# Crystals that contain hafnium: calculated Fermi velocity and minimum optical phonon frequency

The table below lists the Fermi velocity and minimum optical phonon frequency of 11 crystals that contain hafnium, all of which were calculated with r2SCAN in VASP.

| crystal | mean Fermi velocity (×10⁵ m/s) | min. optical phonon at Γ (cm⁻¹) |
|---|---|---|
| Hf2Au (I4/mmm) | 5.5 | 80.36 |
| HfTaC (P3m1) | 3.2 | 109.78 |
| HfPd (Cmcm) | 3.5 | 87.99 |
| HfRh3 (Cu3Au type) | 4.7 | 132.73 |
| HfGeN2 (P4/mmm) | 7.4 | −211.62 |
| Hf2Pd (I4/mmm) | 5.0 | 113.12 |
| Hf2Pd (antifluorite) | 2.9 | 135.17 |
| HfAlPd (half-Heusler) | 1.6 | 165.27 |
| HfPd2 (I4/mmm) | 4.4 | 133.42 |
| HfAu2 (I4/mmm) | 3.3 | 93.08 |
| HfInFeCo (F-43m) | 2.0 | 174.11 |

A general tendency emerges from the data, in that a lower minimum optical phonon frequency is usually found in crystals with a higher Fermi velocity. One pair that departs from this trend is HfRh3 and HfAu2. Although the Fermi velocity of HfRh3 is higher (4.7 ×10⁵ m/s compared with 3.3 ×10⁵ m/s), its minimum optical phonon frequency of 132.73 cm⁻¹ is higher than the 93.08 cm⁻¹ found for HfAu2. In the results for Hf2Pd (I4/mmm) and HfPd, the expected ordering is broken once more, as the minimum optical phonon frequency of Hf2Pd (I4/mmm), 113.12 cm⁻¹, is higher than the 87.99 cm⁻¹ of HfPd, even though Hf2Pd (I4/mmm) has the higher Fermi velocity, with 5.0 ×10⁵ m/s compared with 3.5 ×10⁵ m/s. Within the table, HfGeN2 has the highest Fermi velocity, at 7.4 ×10⁵ m/s, while HfAlPd has the lowest, at 1.6 ×10⁵ m/s. The table below gives the computed phonon frequencies. By convention, an imaginary frequency is entered as a negative number, and its appearance shows that the structure is not stable in this form.